# Gallium-doped crystals that contain silicon compared by substitution energy, change in volume per atom and distance to the site's neighbours

The table lists substitution energy, change in volume per atom and distance to the site's neighbours for 12 gallium-doped crystals that contain silicon, all calculated with PET-OMat-S in UPET 0.3.1.

| crystal | crystal structure | defect | substitution energy (eV) | change in volume (%) | mean distance to neighbours (Å) |
|---|---|---|---|---|---|
| Si2Ge5Sn | P3m1 | Ga-doped, cell of 32 atoms | -0.2 | -1.60 | 2.433 |
| Si6GeSn5 | P3m1 | Ga-doped, cell of 36 atoms | -0.1 | -1.34 | 2.499 |
| TiPt3Si4 | Pm | Ga-doped, cell of 32 atoms | 0.1 | 0.63 | 2.681 |
| Mg2SiSnN4 | I-4 | Ga-doped, cell of 32 atoms | 0.1 | -1.28 | 1.975 |
| Si5Ge7 | P3m1 | Ga-doped, cell of 36 atoms | 0.2 | 0.66 | 2.458 |
| SiGe | Amm2 | Ga-doped, −1.2% biaxial strain in the (100) plane, cell of 32 atoms | 0.2 | 0.35 | 2.428 |
| Si | diamond | Ga-doped, cell of 54 atoms | 0.4 | 0.48 | 2.387 |
| W3Si5Ge | Fmm2 | Ga-doped, cell of 27 atoms | 0.6 | 0.67 | 2.677 |
| FeSi | CsCl type | Ga-doped, cell of 32 atoms | 0.8 | 0.80 | 2.436 |
| SiGeS4 | I-4 | Ga-doped, cell of 30 atoms | 0.9 | 1.51 | 2.294 |
| Co3Si | P6_3/mmc | Ga-doped, cell of 24 atoms | 0.9 | 1.70 | 2.509 |
| V2Si3C5 | P3m1 | Ga-doped, cell of 40 atoms | 1.5 | 1.01 | 2.012 |

Looking at the change in volume per atom alone, the range runs from -1.60 % for Ga-doped Si2Ge5Sn to 1.70 % for Ga-doped Co3Si. Crystals with a higher substitution energy mostly have a larger change in volume per atom as well, though not without exceptions. Ga-doped SiGe runs against this: its substitution energy is higher than that of Ga-doped TiPt3Si4 (0.2 eV against 0.1 eV), yet its change in volume per atom, 0.35 %, is smaller than the 0.63 % of Ga-doped TiPt3Si4. The 3 crystals that contain tin have a mean change in volume per atom of -1.41 %, the others one of 0.87 %.